# Calculated effective electron mass, mean nearest-neighbour distance and minimum optical phonon frequency for crystals that contain oxygen

For 10 crystals that contain oxygen, the effective electron mass, mean nearest-neighbour distance and minimum optical phonon frequency were calculated with PBEsol, using Quantum ESPRESSO, and are listed in the table.

```json
[
  {"crystal": "KSrZrNbO6", "structure": "F-43m", "electron mass (mₑ)": 0.471, "mean nearest-neighbour distance (Å)": 2.1698, "min. optical phonon at Γ (cm⁻¹)": -117},
  {"crystal": "Al3InO6", "structure": "R3", "electron mass (mₑ)": 0.359, "mean nearest-neighbour distance (Å)": 1.8981, "min. optical phonon at Γ (cm⁻¹)": 175},
  {"crystal": "ZrGe2SnO8", "structure": "Cmmm", "electron mass (mₑ)": 0.306, "mean nearest-neighbour distance (Å)": 1.9327, "min. optical phonon at Γ (cm⁻¹)": 86},
  {"crystal": "YInO3", "structure": "P3m1", "electron mass (mₑ)": 0.305, "mean nearest-neighbour distance (Å)": 2.2064, "min. optical phonon at Γ (cm⁻¹)": 110},
  {"crystal": "LaScAl2O6", "structure": "Imm2", "electron mass (mₑ)": 1.604, "mean nearest-neighbour distance (Å)": 1.9592, "min. optical phonon at Γ (cm⁻¹)": -123},
  {"crystal": "LiGaO2", "structure": "I4_1/amd", "electron mass (mₑ)": 0.347, "mean nearest-neighbour distance (Å)": 1.9703, "min. optical phonon at Γ (cm⁻¹)": 173},
  {"crystal": "SrZrO3", "structure": "P4mm", "electron mass (mₑ)": 0.583, "mean nearest-neighbour distance (Å)": 2.1581, "min. optical phonon at Γ (cm⁻¹)": 64},
  {"crystal": "MgZn2O3", "structure": "I4/mmm", "electron mass (mₑ)": 0.231, "mean nearest-neighbour distance (Å)": 2.1198, "min. optical phonon at Γ (cm⁻¹)": 126},
  {"crystal": "BaLi2MgP2O8", "structure": "P-3m1", "electron mass (mₑ)": 0.541, "mean nearest-neighbour distance (Å)": 1.7143, "min. optical phonon at Γ (cm⁻¹)": -181},
  {"crystal": "SiCO4", "structure": "F-43m", "electron mass (mₑ)": 0.642, "mean nearest-neighbour distance (Å)": 1.4058, "min. optical phonon at Γ (cm⁻¹)": -211}
]
```

The effective electron mass is largest for LaScAl2O6 and smallest for MgZn2O3, with values of 1.604 mₑ and 0.231 mₑ. On the whole, the effective electron mass and the minimum optical phonon frequency move in opposite directions: a larger effective electron mass mostly goes with a lower minimum optical phonon frequency. One exception is Al3InO6. Its effective electron mass of 0.359 mₑ is larger than the 0.305 mₑ of YInO3, but its minimum optical phonon frequency, 175 cm⁻¹, is higher than that of YInO3, 110 cm⁻¹. Imaginary phonon frequencies are given here as negative values. A structure with one or more of them is not stable in this form.